# Calculated maximum zone-centre phonon frequency without LO shift, Poisson's ratio and Debye temperature of crystals that contain silver

This table lists the maximum zone-centre phonon frequency without LO shift, Poisson's ratio and Debye temperature of 9 crystals that contain silver, calculated with PBEsol in SIESTA.

| crystal | max. phonon at Γ, no LO shift (cm⁻¹) | Poisson's ratio | elastic Debye temperature (K) |
|---|---|---|---|
| Ag2I3 (R-3c) | 131.71 | 0.44 | 87.6 |
| AgInTe2 (P-4m2) | 175.96 | 0.38 | 154.3 |
| AgInTe2 (I-42d) | 168.54 | 0.37 | 156.5 |
| NiAg5Sn2 (Pmm2) | 191.81 | 0.37 | 234.8 |
| TiAlAg (P3m1) | 299.48 | 0.36 | 312.1 |
| SrAg2S2 (P-3m1) | 260.34 | 0.31 | 270.0 |
| LiAgO (P4/mmm) | 568.52 | 0.31 | 363.0 |
| LiCuAg (Imma) | 348.09 | 0.30 | 319.1 |
| NaAgO (P4/mmm) | 592.33 | 0.27 | 341.0 |

The highest maximum zone-centre phonon frequency without LO shift in the table belongs to NaAgO, at 592.33 cm⁻¹, and the lowest maximum zone-centre phonon frequency without LO shift belongs to Ag2I3, at 131.71 cm⁻¹. The maximum zone-centre phonon frequency without LO shift and the Debye temperature mostly move together, so a higher maximum zone-centre phonon frequency without LO shift usually means a higher Debye temperature. Compare AgInTe2 (P-4m2) with AgInTe2 (I-42d). Although the maximum zone-centre phonon frequency without LO shift of AgInTe2 (P-4m2) is higher (175.96 cm⁻¹ against 168.54 cm⁻¹), its Debye temperature is lower, at 154.3 K against 156.5 K.